Calculations with PBE in GPAW supplied the work function, surface energy and net spin moment per atom for the 11 films with (100) faces listed here.

| crystal | crystal structure | film | work function (eV) | surface energy (J/m²) | net moment per atom (μB) |
|---|---|---|---|---|---|
| TaMn(100) | Cmmm | 6.4 Å | 3.66 | 2.370 | 1.1 |
| TiNbO4(100) | I-4m2 | 7.9 Å | 3.80 | 0.558 | 0.0 |
| MgMn2Ir(100) | Ama2 | 4.5 Å | 4.06 | 1.364 | 2.1 |
| Co3Ag(100) | I4/mmm | 7.4 Å | 4.54 | 1.637 | 1.3 |
| TiFeSb4(100) | I422 | 6.6 Å | 4.80 | 0.581 | 0.3 |
| TiVO4(100) | I-4m2 | 3.8 Å | 4.81 | 0.405 | 0.1 |
| Ni3Pd2(100) | C2/m | 7.4 Å | 4.88 | 1.829 | 0.6 |
| Co3NiCu2(100) | C2/m | 6.2 Å | 4.98 | 1.768 | 1.0 |
| TaCrO4(100) | Cmmm | 6.5 Å | 5.07 | 1.280 | 0.5 |
| CrMoO4(100) | Cmmm | 9.7 Å | 5.46 | 1.131 | 0.5 |
| VO2(100) | rutile | 11.5 Å | 5.85 | 0.461 | 0.3 |

A higher surface energy usually goes along with a larger net spin moment per atom, although the pattern is not strict. The trend fails for Ni3Pd2(100) against MgMn2Ir(100): Ni3Pd2(100) leads in surface energy (1.829 J/m² against 1.364 J/m²), but its net spin moment per atom is smaller (0.6 μB against 2.1 μB). Separating out the 3 crystals that contain titanium gives an average net spin moment per atom of 0.1 μB for this group and 0.9 μB for all others.